## Crystals of space group I4_1/amd and their calculated minimum direct gap, effective electron mass and effective hole mass

This table holds calculated values of the minimum direct gap, effective electron mass and effective hole mass for 6 crystals of space group I4_1/amd, obtained with LDA in GPAW. The calculations start from crystal structures relaxed with PBEsol. The mean atomic mass in the table is not a result of the calculations but follows from the formula.

```
crystal  minimum direct gap (eV)  electron mass (mₑ)  mean atomic mass (u)  hole mass (mₑ)
LiAlO2                      6.30                 0.5                  16.5           1.312
SiO2                        6.78                 0.4                  20.0           2.465
LiGaO2                      3.65                 0.3                  27.2           1.345
MgMoO4                      3.59                 1.5                  30.7           3.624
LiInO2                      2.55                 0.3                  38.4           0.995
NaReO4                      3.91                 3.0                  45.5           2.781
```

- The effective hole mass and the effective electron mass largely go together: a larger effective hole mass usually comes with a larger effective electron mass.
- Compared with LiAlO2, SiO2 has a larger effective hole mass, 2.465 mₑ against 1.312 mₑ, but an effective electron mass that is smaller, 0.4 mₑ against 0.5 mₑ.
- The mean effective electron mass is 0.4 mₑ among the 3 crystals that contain lithium and 1.6 mₑ among the others.